# Calculated mean nearest-neighbour distance and shear modulus across crystals that contain calcium

Listed below are 19 crystals that contain calcium, each with its mean nearest-neighbour distance and shear modulus as calculated with r2SCAN in VASP 6.6.1.

| crystal | structure | mean nearest-neighbour distance (Å) | shear modulus (GPa) |
|---|---|---|---|
| CaSnPb2 | P4/mmm | 3.44 | 18.76 |
| CaIn | CsCl type | 3.33 | 24.18 |
| CaIn3 | Cu3Au type | 3.32 | 23.28 |
| K5Ca2P3 | I4/mmm | 3.21 | 16.13 |
| Ca2Si | antifluorite | 3.10 | 26.98 |
| CaSnSe2 | P4/mmm | 2.99 | 30.43 |
| Ca3AsBr3 | Pm-3m | 2.96 | 25.50 |
| CaCl2 | Pbcn | 2.73 | 11.74 |
| CaGe2 | R-3m | 2.70 | 39.02 |
| Ca3PbO | Pm-3m | 2.63 | 49.69 |
| Ca6SnPbO2 | Fm-3m | 2.62 | 50.49 |
| Ca3SnO | Pm-3m | 2.61 | 51.48 |
| Ca3GeN | Pm-3m | 2.60 | 41.15 |
| Ca3SiN | Pm-3m | 2.60 | 42.01 |
| Ca3GeO | Pm-3m | 2.55 | 55.33 |
| Ca6SiGeO2 | Fm-3m | 2.55 | 55.64 |
| Ca3SiO | Pm-3m | 2.55 | 55.92 |
| CaPbF4 | P4/mmm | 2.42 | 32.87 |
| CaTlF3 | cubic perovskite | 2.41 | 26.85 |

A larger mean nearest-neighbour distance is, for the most part, accompanied by a lower shear modulus. Against this tendency, Ca6SnPbO2 has a larger mean nearest-neighbour distance than CaTlF3 (2.62 Å against 2.41 Å) but a higher shear modulus (50.49 GPa against 26.85 GPa). Another counterexample involves Ca3SnO and CaPbF4. The mean nearest-neighbour distance of Ca3SnO is larger, at 2.61 Å against 2.42 Å for CaPbF4, whereas its shear modulus, 51.48 GPa, is higher than that of CaPbF4, 32.87 GPa. Averaged over the 6 crystals that contain oxygen, the shear modulus comes to 53.09 GPa, while the others average 27.61 GPa. Of the crystals listed, Ca3SiO has the highest shear modulus, 55.92 GPa, and CaCl2 the lowest, 11.74 GPa. Down the series Ca3SiO 55.92 GPa, Ca3GeO 55.33 GPa, Ca3SnO 51.48 GPa, Ca3PbO 49.69 GPa, the shear modulus falls at each step.